# Density and lattice parameter a across a set of crystals of space group Fm-3m

In SIESTA 5.4.2, with PBE+U, the density and lattice parameter a were calculated for 13 crystals of space group Fm-3m, and the table reports the results.

| crystal | density (g/cm³) | a (Å) |
|---|---|---|
| TiNiF6 | 3.02 | 7.853 |
| K2NiF6 | 3.10 | 8.133 |
| ZrNiF6 | 3.28 | 8.114 |
| Rb2NiF6 | 3.78 | 8.454 |
| HfNiF6 | 4.41 | 8.085 |
| Cs2NaFeF6 | 4.49 | 8.789 |
| Sr2ZrTiO6 | 5.06 | 8.136 |
| K2TaNbO6 | 5.71 | 8.046 |
| Ba2ZrTiO6 | 5.97 | 8.275 |
| K2TaSbO6 | 6.01 | 8.076 |
| Sr2HfTiO6 | 6.21 | 8.104 |
| Ba2TiSnO6 | 6.36 | 8.249 |
| Ti2SnPbO6 | 6.78 | 7.974 |

The largest lattice parameter a in the table belongs to Cs2NaFeF6 (8.789 Å), the smallest to TiNiF6 (7.853 Å). For these crystals, knowing the lattice parameter a says little about the density. Although the lattice parameter a of HfNiF6 (8.085 Å) is close to that of Sr2HfTiO6 (8.104 Å), the densities are clearly apart, 4.41 g/cm³ and 6.21 g/cm³. Down one group of the periodic table, the series TiNiF6 7.853 Å, ZrNiF6 8.114 Å, HfNiF6 8.085 Å shows a lattice parameter a that goes up at some steps and down at others.